Calculated density and volume per atom for crystals of space group Cmmm

We calculate the density and volume per atom of 15 crystals of space group Cmmm with PBE, running VASP, and collect the results in this table. The mean atomic mass does not come from the calculations. It follows directly from the formula.

```
crystal   density (g/cm³)  volume per atom (Å³)  mean atomic mass (u)
NaMg2Si2              1.3                  33.7                    26
Y                     4.5                  32.9                    89
PdGe                  9.0                  16.4                    90
Si3N4                 4.0                   8.4                    20
PtB                  12.8                  13.3                   103
In4Sb                 6.3                  30.7                   116
WCl                  10.8                  16.9                   110
Sr2B3                 2.6                  27.0                    42
Al3Cl                 2.6                  18.4                    29
TaF3                  5.6                  17.6                    59
CaInH                 2.8                  30.9                    52
Nd2BeCl               4.2                  32.5                    83
SnS                   5.4                  23.2                    75
TaW2N4               13.0                  11.0                    86
K2H                   0.9                  51.4                    26
```

The volume per atom ranges from 8.4 Å³ for Si3N4 to 51.4 Å³ for K2H. The density and the volume per atom tend to move in opposite directions: a higher density usually comes with a smaller volume per atom. The tendency does not hold for In4Sb and Si3N4. Although In4Sb has a higher density (6.3 g/cm³, against 4.0 g/cm³ for Si3N4), its volume per atom of 30.7 Å³ is larger than the 8.4 Å³ of Si3N4. Although In4Sb has the larger volume per atom, it is denser than Si3N4, because its atoms are heavier on average: 116 u against 20 u. PBE usually gives volumes slightly larger than measured ones, and so densities slightly too low.